# Degree of spin polarisation near the Fermi level, net spin moment per atom and density of states near the Fermi level of crystals of three elements

The table below lists the degree of spin polarisation near the Fermi level, net spin moment per atom and density of states near the Fermi level of 7 crystals of three elements, all calculated with PBE in VASP 6.6.1.

| crystal | degree of spin polarisation (%) | net moment per atom (μB) | DOS within 0.2 eV of the Fermi level (states/eV per atom) |
|---|---|---|---|
| Nb4CrN5 (P-6m2) | 48.53 | 0.06 | 0.3 |
| IrSnO4 (Cmmm) | 7.04 | 0.09 | 0.5 |
| CoAg2Pb (Heusler) | 83.27 | 0.38 | 1.8 |
| MnCr3Si4 (R3) | 6.54 | 0.43 | 0.8 |
| Co3Ni2Pd2 (I4mm) | 73.52 | 1.00 | 1.3 |
| Co2PdPt (I4/mmm) | 70.94 | 1.13 | 1.2 |
| MgFeCo2 (P4/mmm) | 40.24 | 1.22 | 0.9 |

- Moving to entries with a higher degree of spin polarisation near the Fermi level, one usually finds that the density of states near the Fermi level is higher as well.
- This does not hold for Nb4CrN5 compared with MnCr3Si4. With a higher degree of spin polarisation near the Fermi level, 48.53 % versus 6.54 %, Nb4CrN5 nonetheless has a lower density of states near the Fermi level, 0.3 states/eV per atom versus 0.8 states/eV per atom.
- Splitting the table into the 4 crystals that contain cobalt and the rest gives mean values of degree of spin polarisation near the Fermi level of 66.99 % and 20.70 %, respectively.